Substitution energy and change in volume per atom for a set of germanium-doped crystals

Listed below are the substitution energy and change in volume per atom of 8 germanium-doped crystals. All values were obtained from calculations with HSE06 in the unnamed code.

| crystal | crystal structure | defect | substitution energy (eV) | change in volume (%) |
|---|---|---|---|---|
| CuPN2 | I-42d | Ge-doped, cell of 32 atoms | 4.9 | 5.98 |
| Al3Cu2 | P-3m1 | Ge-doped, cell of 30 atoms | 1.0 | 1.03 |
| Ga2In5As5P2 | R3m | Ge-doped, cell of 42 atoms | 1.9 | 0.67 |
| Mg2InPN4 | Pmn2_1 | Ge-doped, cell of 64 atoms | 1.3 | -0.60 |
| ZrZnN2 | P3m1 | Ge-doped, cell of 36 atoms | 4.3 | 3.16 |
| AlPt3 | Cu3Au type | Ge-doped, cell of 32 atoms | 1.7 | 0.35 |
| Y2O3 | C2/m | Ge-doped, cell of 45 atoms | 10.1 | 3.22 |
| SiC | P3m1 | Ge-doped, cell of 70 atoms | 4.6 | 2.30 |

As a rule, the crystals with the higher substitution energy are also those with the larger change in volume per atom. An exception is found in Ge-doped AlPt3 and Ge-doped Al3Cu2: Ge-doped AlPt3 has the higher substitution energy of the two (1.7 eV against 1.0 eV), yet its change in volume per atom is smaller than that of Ge-doped Al3Cu2 (0.35 % against 1.03 %). The smallest change in volume per atom is obtained for Ge-doped Mg2InPN4, with -0.60 %, and the largest for Ge-doped CuPN2, with 5.98 %. Defect energies are for neutral defects, with atoms exchanged with the pure elements.